**Table: substitution energy, distance to the site's neighbours, change in volume per atom and density of states near the Fermi level of iron-doped crystals that contain ruthenium**

Calculated values of substitution energy, distance to the site's neighbours, change in volume per atom and density of states near the Fermi level for 7 iron-doped crystals that contain ruthenium are given below. All runs used r2SCAN in the unnamed code.

| crystal | crystal structure | defect | substitution energy (eV) | mean distance to neighbours (Å) | change in volume (%) | DOS within 0.4 eV of the Fermi level (states/eV per atom) |
|---|---|---|---|---|---|---|
| Ru2B3 | P6_3/mmc | Fe-doped, cell of 40 atoms | 1.044 | 2.1168 | -0.990 | 0.21 |
| Hf3Ru2 | P6_3/m | Fe-doped, cell of 30 atoms | 0.387 | 2.2024 | -1.103 | 0.73 |
| V15Ru | Pm-3m | Fe-doped, cell of 32 atoms | -0.049 | 2.5295 | -0.997 | 1.31 |
| TiRu | CsCl type | Fe-doped, cell of 32 atoms | 1.341 | 2.6260 | -0.657 | 0.26 |
| NbAlRu2 | Heusler | Fe-doped, cell of 32 atoms | 1.246 | 2.6306 | -0.696 | 0.07 |
| MnRu2Sb | Heusler | Fe-doped, cell of 32 atoms | 0.432 | 2.6577 | -0.110 | 0.49 |
| Ru | hcp | Fe-doped, cell of 36 atoms | 0.401 | 2.6712 | -0.255 | 0.77 |

Of the crystals in the table, Fe-doped MnRu2Sb had the largest change in volume per atom (-0.110 %) and Fe-doped Hf3Ru2 the smallest change in volume per atom (-1.103 %). Crystals with a larger change in volume per atom mostly had a larger distance to the site's neighbours as well. Against this tendency, the distance to the site's neighbours of Fe-doped Ru2B3 (2.1168 Å) was smaller than that of Fe-doped Hf3Ru2 (2.2024 Å), even though Fe-doped Ru2B3 had the larger change in volume per atom (-0.990 % against -1.103 %). All defects were treated as neutral, and the energies refer to atoms exchanged with the pure elements.